I ran r2SCAN calculations in the unnamed code for 8 point defects in crystals that contain ruthenium, and the table collects their change in volume per atom, maximum gap near the Fermi level and distance to the site's neighbours.

```
crystal,crystal structure,defect,change in volume (%),max. gap near the Fermi level (eV),mean distance to neighbours (Å)
RuP2,Pnnm,12.5% Co,-1.116,0.28,2.3059
RuP4,P-1,"Tc-doped, cell of 30 atoms",0.388,1.27,2.3722
RuSi,P2_13,"Fe-doped, cell of 64 atoms",-0.498,0.27,2.6490
SrRu2O6,P-31m,"Cl-doped, cell of 27 atoms",4.618,0.28,2.4360
Ba2LaRuO6,R-3,"N-doped, cell of 30 atoms",0.495,0.38,1.6696
Al2Ru,Fddd,25% Si,-1.935,0.53,2.6263
RuP3,P-1,"Te-doped, cell of 48 atoms",1.880,1.07,2.4600
RuTeSe,Pmn2_1,"Bi-doped, cell of 24 atoms",2.141,0.39,2.7117
```

Knowing the change in volume per atom of a crystal here tells you little about its distance to the site's neighbours. Of all entries, Bi-doped RuTeSe has the largest distance to the site's neighbours, at 2.7117 Å, and N-doped Ba2LaRuO6 has the smallest, at 1.6696 Å.